Each of the 9 crystals of space group Pm below appears with its longitudinal speed of sound and Young's modulus. The values come from calculations with EAM in LAMMPS.

\begin{tabular}{lrr}
\hline
crystal & longitudinal speed of sound (km/s) & Young's modulus (GPa) \\
\hline
Fe6Co2Ni3Pt & 4.561 & 118 \\
Fe3Co3Ni3PdPt2 & 4.497 & 135 \\
Co10AgPd3 & 5.103 & 156 \\
Al2Co3Ni2Cu3 & 4.563 & 110 \\
Al2Ni2Cu3Ag3 & 4.395 & 81 \\
Fe3Co3Ni5Pt & 4.941 & 160 \\
Fe3Co4Pd & 5.524 & 173 \\
Al2Ni2CuAg5 & 4.441 & 97 \\
Fe2Ni3Pd3 & 4.572 & 115 \\
\hline
\end{tabular}

Of all entries, Fe3Co4Pd shows the highest Young's modulus (173 GPa), while Al2Ni2Cu3Ag3 shows the lowest (81 GPa). A higher longitudinal speed of sound usually goes with a higher Young's modulus, although the trend is not strict.

Al2Co3Ni2Cu3 and Fe3Co3Ni3PdPt2 run against this trend: Al2Co3Ni2Cu3 has the higher longitudinal speed of sound (4.563 km/s against 4.497 km/s), yet its Young's modulus is lower, 110 GPa against 135 GPa. A mean Young's modulus of 96 GPa characterizes the 3 crystals that contain copper, while the remaining crystals average 143 GPa.